# Calculated defect formation energy and gap between filled and empty levels for point defects in crystals that contain carbon

The table lists the defect formation energy and gap between filled and empty levels of 6 point defects in crystals that contain carbon, calculated with PBEsol in ABINIT.

```
crystal  crystal structure                                                                                       defect  defect formation energy (eV)  gap between filled and empty levels (eV)
TiSiC2                P3m1  Ti-on-Si antisite (site 2 of 2), −1.5% biaxial strain in the (0001) plane, cell of 32 atoms                          0.68                                     1.012
Si3PbC4               Pmm2                                                   C vacancy (next to 2 Si), cell of 31 atoms                          0.73                                     0.000
Si2CO6                  C2                                                             H interstitial, cell of 37 atoms                          1.90                                     1.658
Ga2CS                  R3m                                                            Ga interstitial, cell of 29 atoms                          3.77                                     0.000
SiC                   P3m1                                                   Si vacancy (site 5 of 5), cell of 39 atoms                          7.24                                     0.453
Si4SnC5                I-4                                                                 Si vacancy, cell of 29 atoms                          8.12                                     0.028
```

In these results, gap between filled and empty levels and defect formation energy did not appear to be related in any clear way.

Only neutral defects were considered, with energies for atoms exchanged with the pure elements.